**Results for films with (100) faces: work function and surface energy**

The table lists 12 films with (100) faces with their work function and surface energy. We calculated these values with PBE, using Quantum ESPRESSO.

| crystal | crystal structure | film | work function (eV) | surface energy (J/m²) |
|---|---|---|---|---|
| Zr6CN5(100) | C2/m | 4.9 Å | 2.853 | 2.59 |
| TiTa2W3(100) | P2/m | 11.2 Å | 3.811 | 3.19 |
| LaAu2Si2(100) | I4/mmm | 4.4 Å | 4.095 | 1.04 |
| NbWSi4(100) | C2/m | 8.0 Å | 4.278 | 2.03 |
| Al4CuRh(100) | I422 | 9.0 Å | 4.337 | 1.46 |
| MnFeNiPd(100) | Ama2 | 4.3 Å | 4.514 | 1.54 |
| NbVO4(100) | I-4m2 | 7.8 Å | 4.581 | 0.62 |
| Ni3Sn(100) | Pmmn | 8.5 Å | 4.721 | 1.38 |
| Hf5C2N3(100) | R-3m | 11.1 Å | 4.763 | 3.37 |
| NiPdB(100) | Pmn2_1 | 4.6 Å | 4.789 | 2.05 |
| FeNi3(100) | Pmmn | 6.1 Å | 4.971 | 2.00 |
| TaInS2O2(100) | Cmmm | 10.1 Å | 6.792 | 0.92 |

We find no clear trend between the work function and the surface energy. At 3.37 J/m², Hf5C2N3(100) shows the highest surface energy of the set. NbVO4(100) shows the lowest, with 0.62 J/m². Consider Ni3Sn(100) and Hf5C2N3(100). Their work functions are close (4.721 eV and 4.763 eV). Their surface energies are clearly different (1.38 J/m² and 3.37 J/m²).